**Calculated mean nearest-neighbour distance and minimum direct gap of films with (10-10) faces**

Listed are 8 films with (10-10) faces together with their mean nearest-neighbour distance and minimum direct gap. The numbers come from calculations with r2SCAN, run in VASP.

| crystal | crystal structure | film | mean nearest-neighbour distance (Å) | minimum direct gap (eV) |
|---|---|---|---|---|
| CdS(10-10) | NiAs type | 13.2 Å | 2.6998 | 1.00 |
| CdSe(10-10) | wurtzite | 11.2 Å | 2.6062 | 1.56 |
| InAs(10-10) | wurtzite | 3.7 Å | 2.5995 | 1.72 |
| BP(10-10) | wurtzite | 11.0 Å | 1.9143 | 1.74 |
| AlP(10-10) | wurtzite | 16.7 Å | 2.3354 | 2.30 |
| MgTe(10-10) | NiAs type | 7.2 Å | 2.9158 | 2.34 |
| AlGa5N6(10-10) | P31m | 14.3 Å | 1.8972 | 2.48 |
| CsICl2(10-10) | R-3m | 3.6 Å | 2.7532 | 3.24 |

In this table the minimum direct gap and the mean nearest-neighbour distance show no clear relation to each other. With a minimum direct gap of 2.30 eV, AlP(10-10) is close to MgTe(10-10) at 2.34 eV. Their mean nearest-neighbour distances are not close, though, at 2.3354 Å and 2.9158 Å.